The table lists the minimum direct gaps of 10 crystals of space group C2, as calculated with HSE06@PBE in GPAW. The structures entering these calculations were taken from an earlier relaxation with PBE+D3(BJ). Unlike the other columns, the mean atomic mass is not calculated but taken from the formula. Calculations of this kind do not show whether all of these crystals can be made, and some of them exist only on paper.

| crystal | mean atomic mass (u) | minimum direct gap (eV) |
|---|---|---|
| ZnHg2Te3 | 141.6 | 1.19 |
| ZnHg2Se3 | 117.2 | 1.39 |
| ZnHg2S3 | 93.8 | 2.20 |
| TeSe11 | 83.0 | 0.89 |
| Se2S | 63.3 | 1.70 |
| Sb4S3O3 | 63.1 | 2.54 |
| AlPTe2S2 | 62.9 | 1.21 |
| Li3AlGa2S6 | 31.6 | 2.59 |
| AlB5As3N3 | 29.0 | 2.26 |
| P4S3O3 | 26.8 | 3.28 |

As a general tendency, the mean atomic mass is lower where the minimum direct gap is larger. The tendency does not hold for every pair. For ZnHg2S3, the minimum direct gap is larger than for AlPTe2S2 (2.20 eV and 1.21 eV), but the mean atomic mass is higher (93.8 u and 62.9 u). Separating the 3 crystals that contain tellurium from the rest gives a mean minimum direct gap of 1.10 eV for the former and 2.28 eV for the latter.